Minimum optical phonon frequency, density and band gap of crystals that contain lead

Below you'll find the minimum optical phonon frequency, density and band gap of 6 crystals that contain lead. Everything was calculated in VASP 6.6.1 at the PBE+rVV10L level. The mean atomic mass is fixed by the formula alone and isn't an output of the calculations.

```
crystal          structure  min. optical phonon at Γ (cm⁻¹)  density (g/cm³)  band gap (eV)  mean atomic mass (u)
PbTiO3    cubic perovskite                          -162.44             8.18          1.597                    61
PbZrO3    cubic perovskite                          -123.83             7.92          2.311                    69
SnPbO3    cubic perovskite                          -108.33             8.95          1.149                    75
HfPbO3    cubic perovskite                          -102.98            10.15          2.398                    87
SnPb3Se4             Pm-3m                           -38.76             7.61          0.000                   132
La3Pb           Cu3Au type                            72.22             8.02          0.000                   156
```

The order by mean atomic mass matches the order by minimum optical phonon frequency all the way through. The highest minimum optical phonon frequency in the table belongs to La3Pb, at 72.22 cm⁻¹, and the lowest to PbTiO3, at -162.44 cm⁻¹. Look for minus signs in the phonon column. A negative value here stands for an imaginary frequency, and that tells us the structure is not stable as it is.